All values below come from PET-OMat-S calculations in UPET 0.3.1 and give the elastic constant C11, bulk modulus, shear modulus and mean nearest-neighbour distance of 8 crystals of space group P-6m2.

| crystal | C11 (GPa) | bulk modulus (GPa) | shear modulus (GPa) | mean nearest-neighbour distance (Å) |
|---|---|---|---|---|
| Fe12SnPbBi2 | 116.7 | 81.8 | 42 | 2.554 |
| Na6SiTe | 28.8 | 16.5 | 7 | 2.968 |
| TiNi6SiGe5 | 198.7 | 146.1 | 63 | 2.430 |
| Ni2HgPb | 152.6 | 93.3 | 35 | 2.673 |
| Zr6GaSn | 145.5 | 96.4 | 41 | 3.079 |
| TaNbCo4 | 369.6 | 207.9 | 98 | 2.497 |
| Ba3Te2Se | 47.5 | 29.5 | 16 | 3.467 |
| Fe6Si2GeSn3 | 201.4 | 115.0 | 61 | 2.475 |

A higher shear modulus mostly goes with a higher bulk modulus. Not every pair follows the rule. The shear modulus of Fe12SnPbBi2 is higher than that of Ni2HgPb, 42 GPa against 35 GPa, yet its bulk modulus, 81.8 GPa, is lower than that of Ni2HgPb, 93.3 GPa. Of all entries, Na6SiTe shows the lowest shear modulus, 7 GPa, and TaNbCo4 the highest shear modulus, 98 GPa.